# Calculated shear modulus, mean nearest-neighbour distance and bulk modulus of crystals that contain niobium

For 8 crystals that contain niobium we tabulate the shear modulus, mean nearest-neighbour distance and bulk modulus. These are computed results, obtained with MACE-MPA-0 using MACE 0.3.16.

| crystal | structure | shear modulus (GPa) | mean nearest-neighbour distance (Å) | bulk modulus (GPa) |
|---|---|---|---|---|
| Nb5SiC6 | P31m | 66 | 2.04 | 227.86 |
| Ta3Nb3As4C2 | P-3m1 | 48 | 2.47 | 175.93 |
| TaNbC2 | P4/nmm | 197 | 2.22 | 355.02 |
| HfNb2NiSi4 | Pm | 73 | 2.44 | 183.65 |
| Ba2LaNbO6 | C2/m | 43 | 2.21 | 118.85 |
| Hf3Nb3C5 | Cm | 143 | 2.18 | 239.66 |
| Ti2NbVSi8 | C222 | 116 | 2.52 | 163.15 |
| Li4Ta3NbO12 | R3 | 76 | 1.95 | 112.46 |

Across the table, the bulk modulus does not follow the mean nearest-neighbour distance in any clear way. The crystals TaNbC2 and Ba2LaNbO6 have nearly the same mean nearest-neighbour distance (2.22 Å and 2.21 Å) but clearly different bulk moduli (355.02 GPa and 118.85 GPa).